### Elastic constant C33, density and elastic constant C13 of crystals that contain vanadium: calculated values

Calculations were carried out with MACE at the MACE-MPA-0 level for 10 crystals that contain vanadium. The elastic constant C33, density and elastic constant C13 obtained are listed below.

| crystal | C33 (GPa) | density (g/cm³) | C13 (GPa) |
|---|---|---|---|
| VB2 (P6_3/mmc) | 615.92 | 4.79 | 185 |
| TiVGe (P-62m) | 226.35 | 6.23 | 117 |
| V3Fe3Sn2 (P-6m2) | 169.23 | 7.82 | 63 |
| TiV (I4_1/amd) | 133.10 | 5.51 | 82 |
| Na2VBiO6 (R3) | 113.24 | 5.36 | 50 |
| V2MnCoAs2 (R3m) | 236.07 | 7.02 | 140 |
| V2GeSnC2 (P3m1) | 119.23 | 5.76 | 81 |
| V2N (rutile) | 409.61 | 5.94 | 192 |
| TiV2C2 (R-3m) | 512.15 | 5.41 | 172 |
| KLaV2O6 (P4/mmm) | 259.45 | 5.19 | 136 |

The highest elastic constant C33 in the table is found for VB2 (615.92 GPa), and the lowest for Na2VBiO6 (113.24 GPa). Crystals with a higher elastic constant C13 tend to have a higher elastic constant C33 as well. Not every pair fits. For TiV the elastic constant C13 is 82 GPa and the elastic constant C33 is 133.10 GPa. For V3Fe3Sn2 they are 63 GPa and 169.23 GPa. The elastic constant C33 of TiV is lower, although its elastic constant C13 is higher.